Crystals of space group Pmm2 and their calculated density, lattice parameter a, Young's modulus and formation energy

This entry collects the density, lattice parameter a, Young's modulus and formation energy of 8 crystals of space group Pmm2. The values are results of PBE+D3(BJ) calculations performed with VASP. Calculations of this kind do not show whether all of these crystals can be made, and some of them exist only on paper.

\begin{tabular}{lrrrr}
\hline
crystal & density (g/cm³) & a (Å) & Young's modulus (GPa) & formation energy (eV/atom) \\
\hline
WMo3S8 & 5.823 & 3.150 & 113 & -0.9935 \\
ZrTiN2Cl2 & 3.651 & 3.394 & 78 & -1.7209 \\
Al2Se2BrCl & 4.016 & 3.530 & 57 & -1.0798 \\
In2BrClO2 & 5.019 & 3.610 & 51 & -1.4336 \\
ZnSn3O4 & 5.801 & 3.816 & 47 & -1.2614 \\
ZnSn5O6 & 5.986 & 3.826 & 52 & -1.2968 \\
MgCdI2Br2 & 4.257 & 4.222 & 15 & -1.1755 \\
SrHgPBr & 5.656 & 4.540 & 33 & -0.9260 \\
\hline
\end{tabular}

At the upper end of the range in Young's modulus stands WMo3S8, with 113 GPa. At the lower end stands MgCdI2Br2, with 15 GPa. Taken as a whole, the table shows a lower Young's modulus for crystals whose lattice parameter a is larger. An exception is found in ZnSn5O6 and In2BrClO2. The lattice parameter a of ZnSn5O6 is larger (3.826 Å against 3.610 Å), but its Young's modulus, at 52 GPa, is higher than that of In2BrClO2, at 51 GPa. Of the crystals listed, 4 contain bromine. Their mean Young's modulus is 39 GPa, compared with 72 GPa for the others.